Films with (010) faces: ionisation energy, electron affinity and minimum direct gap

This table lists ionisation energy, electron affinity and minimum direct gap for 7 films with (010) faces, all calculated with PBE+U in SIESTA 5.4.2. For the structures, we started from ones relaxed with PBEsol.

| crystal | crystal structure | film | ionisation energy (eV) | electron affinity (eV) | minimum direct gap (eV) |
|---|---|---|---|---|---|
| ScIn2Cu3O6(010) | C2/m | 9.8 Å | 4.49 | 3.6 | 0.874 |
| V2O5(010) | Pmmn | 11.5 Å | 6.34 | 4.8 | 1.897 |
| TiGeO4(010) | Cmmm | 6.4 Å | 7.72 | 5.5 | 2.209 |
| VTlO3(010) | Pbcm | 21.9 Å | 6.68 | 3.8 | 2.879 |
| HfTiO4(010) | P2_12_12 | 5.1 Å | 6.57 | 3.4 | 3.193 |
| TiO2(010) | Pbca | 4.6 Å | 8.02 | 4.2 | 3.849 |
| ZrTiO4(010) | P2_1/m | 7.7 Å | 7.23 | 3.2 | 4.014 |

The range of minimum direct gap runs from 0.874 eV for ScIn2Cu3O6(010) up to 4.014 eV for ZrTiO4(010). In most cases, a crystal with a larger minimum direct gap also has a higher ionisation energy. HfTiO4(010) and TiGeO4(010) don't follow the trend. The minimum direct gap of HfTiO4(010) is 3.193 eV, that of TiGeO4(010) 2.209 eV, yet HfTiO4(010) has the lower ionisation energy: 6.57 eV against 7.72 eV.